The c-axis Drude plasma energy, volume per atom, minimum optical phonon frequency and product of resistivity and mean free path shown for these 12 crystals of space group P-6m2 come from PBEsol calculations run in VASP 6.6.1.

```
crystal   c-axis Drude plasma energy (eV)  volume per atom (Å³)  min. optical phonon at Γ (cm⁻¹)  resistivity × mean free path (×10⁻¹⁶ Ω m²)
Ag2AuSb                               6.6                 19.19                            30.30                                        9.62
Au2SnBi                               6.5                 23.94                            56.74                                       10.92
AgAu2Sn                               6.5                 21.13                            77.74                                        9.50
NiCu3                                 5.7                 11.06                            80.82                                        7.21
Ni2SnBi                               4.7                 17.71                           118.04                                        9.84
CoNiRu2                               4.5                 11.94                           118.18                                        6.00
NbMo2CN2                              3.9                 10.22                           173.52                                       14.04
BaCdPt                                2.8                 27.82                            48.83                                       24.62
TaPbSe2                               2.4                 23.74                            20.06                                       18.41
TiW2CN2                               1.3                  9.95                           147.70                                       25.87
VMoN2                                 1.2                  9.16                           151.10                                       11.85
Nb2WCN2                               1.1                 10.62                           136.66                                       24.09
```

Where the volume per atom is larger, the minimum optical phonon frequency is usually lower. Compared with Ag2AuSb, Au2SnBi has the larger volume per atom (23.94 Å³ against 19.19 Å³) and still the higher minimum optical phonon frequency (56.74 cm⁻¹ against 30.30 cm⁻¹). The highest minimum optical phonon frequency is found for NbMo2CN2 and the lowest for TaPbSe2, with 173.52 cm⁻¹ and 20.06 cm⁻¹.